# Computed band gaps for crystals that contain magnesium

I computed the band gaps of 12 crystals that contain magnesium at the RPBE level with VASP, and the table below summarizes the values. Prior to these calculations, the crystal structures were relaxed with PBE. Note on the mean atomic mass: it follows from the formula and does not depend on the calculations.

| crystal | structure | band gap (eV) | mean atomic mass (u) |
|---|---|---|---|
| SrMgO2 | Pnma | 3.64 | 35.98 |
| Mg2TiSiO6 | R3 | 3.38 | 22.06 |
| Mg4Ti2SiGeO12 | R3 | 3.27 | 24.28 |
| Mg3ZnO4 | Cmmm | 3.25 | 25.29 |
| Mg2TiGeO6 | R3 | 3.19 | 26.51 |
| Sr3MgNb2O9 | P-3m1 | 2.78 | 41.13 |
| MgNb2O6 | P4_2/mnm | 2.19 | 34.01 |
| MgZnGe2O4 | Cmmm | 0.00 | 37.37 |
| MgCuAs | P4/nmm | 0.00 | 54.26 |
| Mg2Sn2As3 | R3m | 0.00 | 72.97 |
| MgNb2Se6 | P4_2/mnm | 0.00 | 75.99 |
| MgZnIN | R3m | 0.00 | 57.65 |

The 8 crystals that contain oxygen have a mean band gap of 2.71 eV, compared with 0.00 eV for the others. In general, the band gap is smaller where the mean atomic mass is higher, though not in every case. The tendency does not hold for SrMgO2 and Mg3ZnO4. The mean atomic mass of SrMgO2 is higher (35.98 u, against 25.29 u for Mg3ZnO4). Its band gap is larger (3.64 eV, against 3.25 eV).